### Computed lattice parameter c and maximum zone-centre phonon frequency without LO shift of crystals of space group P-3m1 that contain phosphorus

The following table holds the lattice parameter c and maximum zone-centre phonon frequency without LO shift of 13 crystals of space group P-3m1 that contain phosphorus. All values come from calculations with PBEsol in Quantum ESPRESSO.

| crystal | c (Å) | max. phonon at Γ, no LO shift (cm⁻¹) |
|---|---|---|
| Mg3P2 | 6.4832 | 337.6 |
| BaMg2P2 | 7.5112 | 301.3 |
| MgZn2P2 | 6.4311 | 296.1 |
| BaMgAg2P2O8 | 7.0490 | 1072.7 |
| BaLi2MgP2O8 | 6.8212 | 1071.2 |
| SrCa2P2 | 7.3533 | 263.6 |
| MgBe2P2 | 6.1743 | 525.7 |
| CaCd2P2 | 6.9290 | 253.0 |
| Hf2P2S | 7.2564 | 328.3 |
| K2BaMgP2O8 | 7.2052 | 1101.1 |
| CaZn2P2 | 6.7136 | 299.0 |
| Ca3P2 | 6.5797 | 274.9 |
| Rb2BaMgP2O8 | 7.3644 | 1091.3 |

The lattice parameter c does not follow the maximum zone-centre phonon frequency without LO shift in any clear way across these crystals. The largest value of the maximum zone-centre phonon frequency without LO shift belongs to K2BaMgP2O8 (1101.1 cm⁻¹) and the smallest to CaCd2P2 (253.0 cm⁻¹).